## Results for crystals of four elements: Young's moduli

We ran PET-MAD-S 1.6 calculations in UPET 0.3.1 for 6 crystals of four elements, and the table shows the resulting Young's moduli. The mean atomic mass column needs no calculation of its own, since the formula fixes it.

| crystal | structure | Young's modulus (GPa) | mean atomic mass (u) |
|---|---|---|---|
| Al2Ga2P3N | Pm | 154 | 37.54 |
| Cd2HgSeS2 | P3m1 | 41 | 94.75 |
| Zn5HgTe4Se2 | P3m1 | 58 | 99.65 |
| Al2Ga4SbN5 | Pm | 193 | 43.72 |
| Ca4AsPI2 | C2/m | 53 | 65.00 |
| AgAuPd2Sn | P3m1 | 52 | 127.28 |

The highest Young's modulus in this set belongs to Al2Ga4SbN5 (193 GPa). The lowest belongs to Cd2HgSeS2 (41 GPa). Crystals with a higher Young's modulus tend to have a lower mean atomic mass, though not in every case. The trend does not hold for Zn5HgTe4Se2 and Cd2HgSeS2. Zn5HgTe4Se2 has a higher Young's modulus than Cd2HgSeS2 (58 GPa and 41 GPa). Its mean atomic mass of 99.65 u is still higher than the 94.75 u of Cd2HgSeS2. For Ca4AsPI2 and AgAuPd2Sn the Young's modulus is almost the same (53 GPa versus 52 GPa), yet the mean atomic mass of Ca4AsPI2 is 65.00 u and that of AgAuPd2Sn is 127.28 u.